## Computed defect formation energy and outward shift of the neighbours for a set of hafnium vacancies

With UPET, the defect formation energy and outward shift of the neighbours were computed at the PET-OMat-S level for 15 hafnium vacancies, which are collected in the following table.

```
crystal     crystal structure                                      defect  defect formation energy (eV)  mean outward shift of neighbours (Å)
ZrHf2TiSi8               C222                Hf vacancy, cell of 23 atoms                           3.7                                -0.089
HfGe2                    Cmcm                Hf vacancy, cell of 29 atoms                           2.5                                -0.083
HfPtSi           half-Heusler                Hf vacancy, cell of 23 atoms                           4.5                                -0.020
HfZn2             cubic Laves                Hf vacancy, cell of 23 atoms                           2.1                                -0.008
Hf2SiSnO8               I-4m2  Hf vacancy (4-fold site), cell of 23 atoms                          16.9                                 0.015
ZrHf                  WC type                Hf vacancy, cell of 35 atoms                           2.3                                 0.019
HfTi3N4                P4/mmm                Hf vacancy, cell of 31 atoms                           3.5                                 0.044
HfTi2CN2                 P3m1                Hf vacancy, cell of 23 atoms                           4.9                                 0.066
ZrHfN2                 P4/mmm                Hf vacancy, cell of 31 atoms                           2.4                                 0.078
ZrHf5N6                 P-6m2  Hf vacancy (site 3 of 3), cell of 47 atoms                           3.8                                 0.100
ZrHf3CN3                  R3m  Hf vacancy (site 2 of 3), cell of 31 atoms                           2.3                                 0.105
Hf3N2                    R-3m  Hf vacancy (6-fold site), cell of 34 atoms                           0.8                                 0.114
Zr2HfN3                 P-3m1                Hf vacancy, cell of 35 atoms                           2.8                                 0.118
HfNbO4                P-42_1m                Hf vacancy, cell of 23 atoms                           4.0                                 0.188
ZrHfO4                P-42_1m                Hf vacancy, cell of 23 atoms                          17.0                                 0.252
```

Of all entries, the Hf vacancy in ZrHfO4 has the highest defect formation energy, at 17.0 eV, and the Hf vacancy in Hf3N2 the lowest, at 0.8 eV. In this table, the outward shift of the neighbours does not follow the defect formation energy in any clear way.

The Hf vacancy in Hf2SiSnO8 and the Hf vacancy in ZrHfO4 have nearly the same defect formation energy (16.9 eV and 17.0 eV), but clearly different values of the outward shift of the neighbours (0.015 Å and 0.252 Å). The average defect formation energy differs between the 3 crystals that contain oxygen (12.6 eV) and the rest of the table (3.0 eV). All defects are treated as neutral. Their energies refer to atoms exchanged with the pure elements.